# Sheets that contain tungsten compared by ionisation energy, mean nearest-neighbour distance, electron affinity and energy above the bulk

The table lists the ionisation energy, mean nearest-neighbour distance, electron affinity and energy above the bulk of 10 sheets that contain tungsten, calculated with rev-vdW-DF2 in CP2K.

| crystal | form | ionisation energy (eV) | mean nearest-neighbour distance (Å) | electron affinity (eV) | energy above the bulk (J/m²) |
|---|---|---|---|---|---|
| WSe2 | 3 layers | 5.1 | 2.55 | 3.887 | 0.4 |
| WTeSe | single layer | 4.9 | 2.63 | 3.557 | 0.4 |
| W2SeS3 | 2 layers | 5.1 | 2.43 | 3.733 | 0.4 |
| WTe2 | 4 layers | 4.7 | 2.76 | 3.776 | 0.4 |
| WSeS | 3 layers | 5.1 | 2.46 | 3.991 | 0.4 |
| WMoTe4 | 3 layers | 4.8 | 2.75 | 3.926 | 0.4 |
| WMoS4 | 2 layers | 5.4 | 2.41 | 4.184 | 0.5 |
| WMoSe3S | 2 layers | 4.9 | 2.48 | 3.761 | 0.4 |
| WMoTe3S | single layer | 4.9 | 2.59 | 3.902 | 0.3 |
| W2MoSe2S4 | single layer | 5.7 | 2.44 | 3.999 | 0.4 |

At the extremes of mean nearest-neighbour distance stand WTe2 with 2.76 Å and WMoS4 with 2.41 Å. Broadly, ionisation energy and mean nearest-neighbour distance run opposite, so a higher ionisation energy usually means a smaller mean nearest-neighbour distance. The trend fails for WSe2 against WMoSe3S. With the higher ionisation energy (5.1 eV against 4.9 eV), WSe2 has the larger mean nearest-neighbour distance (2.55 Å against 2.48 Å).